**Volume per atom and minimum direct gap of crystals that contain iodine**

This table holds calculated values for 12 crystals that contain iodine. It gives their volume per atom and minimum direct gap. r2SCAN+D3(BJ) in GPAW was used.

```
crystal          structure  volume per atom (Å³)  minimum direct gap (eV)
SnH9C3I             P2_1/m                  13.1                      4.4
CuI                  P-3m1                  26.4                      2.1
Bi2S2ICl            Pmn2_1                  28.3                      2.3
SbSI                  Pnma                  30.1                      2.0
SI2                 rutile                  38.2                      1.3
RbGeI3    cubic perovskite                  40.8                      0.5
CsGeI3    cubic perovskite                  41.5                      0.5
SbI3                   R-3                  41.7                      2.3
PbI2             CdI2 type                  42.9                      2.6
KI               rock salt                  43.1                      4.7
CsPbIBr2            P4/mmm                  44.2                      1.7
CsPbI2Br            P4/mmm                  47.1                      1.6
```

There is no clear link between the volume per atom and the minimum direct gap here.